Calculated values of formation energy and density: crystals of space group P-3m1

This entry collects formation energy and density for 8 crystals of space group P-3m1. The values come from PBE calculations carried out in VASP 6.6.1.

```
crystal,formation energy (eV/atom),density (g/cm³)
Fe3Co2Pt,-0.046,10.7
NiAgSn2,-0.111,8.2
CoAu5Sn6,-0.167,10.9
NiAuSb2,-0.170,9.9
Zn3Te2S,-0.226,6.2
HgSn2Te2Se,-0.228,7.2
CdCu2SnO4,-0.793,5.8
Ca9GeSn2O3,-1.608,3.6
```

- As a rule, though not always, a higher density comes with a higher formation energy.
- Compare CoAu5Sn6 and Fe3Co2Pt: the density is higher for CoAu5Sn6 (10.9 g/cm³ as opposed to 10.7 g/cm³), yet the formation energy of CoAu5Sn6 is lower, at -0.167 eV/atom against -0.046 eV/atom.
- The formation energy ranges from -1.608 eV/atom for Ca9GeSn2O3 to -0.046 eV/atom for Fe3Co2Pt.